**Bismuth vacancies: maximum gap near the Fermi level and maximum shift of a host atom**

Below you'll find maximum gap near the Fermi level and maximum shift of a host atom for 6 bismuth vacancies. These are calculated values. I used the unnamed code with rVV10.

```
crystal,crystal structure,defect,max. gap near the Fermi level (eV),max. shift of a host atom (Å)
GeBi2Te4,R3m,"Bi vacancy (site 1 of 2), cell of 27 atoms",0.24,0.33
GeBi2Sb2Te7,P3m1,"Bi vacancy (site 1 of 2), cell of 47 atoms",0.34,0.38
SnBiSbTe4,R-3m,"Bi vacancy, cell of 41 atoms",0.33,0.26
Bi2SeO5,Aem2,"Bi vacancy (site 2 of 3), cell of 31 atoms",1.86,0.76
BiBrO,P4/nmm,"Bi vacancy, cell of 23 atoms",2.24,0.23
BiCl,C2/m,"Bi vacancy (5-fold site), cell of 23 atoms",0.43,0.87
```

The Bi vacancy in BiBrO has the smallest maximum shift of a host atom here, 0.23 Å. At the other end is the Bi vacancy in BiCl, with 0.87 Å. I looked for a relation between maximum gap near the Fermi level and maximum shift of a host atom. In this table there isn't a clear one. I split the table. The 3 crystals that contain tellurium average 0.32 Å in maximum shift of a host atom. The remaining ones average 0.62 Å.